The table below gives surface energy and mean nearest-neighbour distance for 17 films with (001) faces. All values were obtained from PET-OMAD-S calculations carried out in UPET.

```
crystal,crystal structure,film,surface energy (J/m²),mean nearest-neighbour distance (Å)
YSe(001),rock salt,5.7 Å,0.48,2.8481
Pt2Mo(001),Immm,8.3 Å,2.40,2.6772
WMo6(001),C2/m,15.7 Å,3.29,2.6277
ZrS(001),P4/nmm,16.1 Å,0.28,2.5955
Na4SnS4(001),P-42_1c,10.5 Å,0.38,2.5724
HfMoSi(001),Pnma,16.3 Å,2.57,2.5634
HfSi(001),Pnma,5.2 Å,2.31,2.5425
TaSi2(001),Fddd,10.8 Å,2.21,2.5411
NbV2Si6(001),C222,6.5 Å,2.21,2.4927
Ga(001),Cmce,11.2 Å,0.66,2.4722
ReTeS(001),F-43m,10.2 Å,0.55,2.4520
NiSi(001),Pmmn,4.7 Å,1.83,2.3200
CoSi(001),P2_13,4.4 Å,2.22,2.2748
PtP2(001),Pa-3,5.7 Å,1.43,2.2106
MgO(001),rock salt,12.6 Å,0.96,2.1037
Sc2AlN3(001),I4/mmm,13.0 Å,1.07,2.0626
NbO2(001),C2/m,12.6 Å,0.71,1.9169
```

Among these crystals, YSe(001) has the largest mean nearest-neighbour distance, 2.8481 Å, and NbO2(001) the smallest, 1.9169 Å. No systematic connection between the mean nearest-neighbour distance and the surface energy is apparent in these results.